# Calculated energy above the bulk and band gap of sheets that contain chlorine

The table gives calculated values for 10 sheets that contain chlorine. It shows the energy above the bulk and band gap. We used PBE+D3(BJ) in VASP for all of them.

| crystal | form | energy above the bulk (J/m²) | band gap (eV) |
|---|---|---|---|
| Hf2PS2Cl | single layer | 0.39 | 0.2 |
| YScCl2 | 2 layers | 0.26 | 0.0 |
| LaNbN2Cl2 | single layer | 0.28 | 1.7 |
| HfSbCl | single layer | 0.41 | 0.0 |
| BiTeCl | 3 layers | 0.39 | 0.3 |
| LiBiBr2Cl2 | 2 layers | 0.24 | 2.8 |
| TiPbI3Cl3 | 2 layers | 0.20 | 1.1 |
| In2BrClO2 | single layer | 0.21 | 2.4 |
| InBiPCl | single layer | 0.56 | 0.0 |
| ScVAs2Cl2 | single layer | 0.40 | 0.0 |

Crystals with a larger band gap mostly have a lower energy above the bulk. This is a trend, not a strict rule. An exception is Hf2PS2Cl. Its band gap is larger than that of YScCl2, at 0.2 eV against 0.0 eV. Its energy above the bulk is higher, though, at 0.39 J/m² against 0.26 J/m².